Table of mean nearest-neighbour distance, maximum zone-centre phonon frequency without LO shift, minimum optical phonon frequency and density for crystals of space group P6_3/mmc

For 8 crystals of space group P6_3/mmc, mean nearest-neighbour distance, maximum zone-centre phonon frequency without LO shift, minimum optical phonon frequency and density were calculated with r2SCAN in GPAW and are given in the table.

```
crystal  mean nearest-neighbour distance (Å)  max. phonon at Γ, no LO shift (cm⁻¹)  min. optical phonon at Γ (cm⁻¹)  density (g/cm³)
ScAl3C3                                2.064                                   841                             56.0              3.3
Li3P                                   2.485                                   492                            132.1              1.5
Ir2Si                                  2.511                                   358                           -164.5             16.7
TaGe                                   2.545                                   298                             48.3              9.6
LiTaSe2                                2.630                                   407                             39.2              7.9
SrIn2P2                                2.724                                   286                             37.1              4.8
BaIn2P2                                2.770                                   270                             33.8              5.1
Ti3Al                                  2.816                                   323                            155.6              4.3
```

A tendency showed between density and minimum optical phonon frequency: as one rose, the other mostly fell. The comparison of TaGe with SrIn2P2 ran the other way. With 9.6 g/cm³ against 4.8 g/cm³, TaGe had the higher density, yet its minimum optical phonon frequency of 48.3 cm⁻¹ was higher than the 37.1 cm⁻¹ of SrIn2P2. The phonon frequencies in the table were recorded with imaginary modes given as negative values. A negative value therefore indicated that the structure was unstable in this form.